Calculated density and mean nearest-neighbour distance for crystals of space group P3m1

For 7 crystals of space group P3m1, the density and mean nearest-neighbour distance were calculated with r2SCAN in VASP. The results are listed in the table below. Unlike the calculated properties, the mean atomic mass requires nothing beyond the formula.

```
crystal    density (g/cm³)  mean atomic mass (u)  mean nearest-neighbour distance (Å)
Al2InP3                3.3                  43.6                               2.3910
ScAlN2                 3.3                  25.0                               1.9393
ZrSi2C3                4.1                  30.6                               1.9340
AlIn3As3N              5.4                  76.3                               2.4043
AlSn                   5.4                  72.8                               2.9008
In2BN3                 6.3                  47.1                               1.8577
LaBiTe2F2              6.5                 106.8                               2.7281
```

There is a general tendency for the mean atomic mass to be higher where the density is higher. Compare In2BN3 (density 6.3 g/cm³, mean atomic mass 47.1 u) with AlIn3As3N (density 5.4 g/cm³, mean atomic mass 76.3 u). The density is higher for In2BN3, but the mean atomic mass is lower, contrary to the tendency. The heavier atoms of AlIn3As3N occupy more space, 23.590 Å³ per atom against 12.432 Å³ for In2BN3. As density is the mean atomic mass divided by the volume per atom, AlIn3As3N ends up less dense than In2BN3.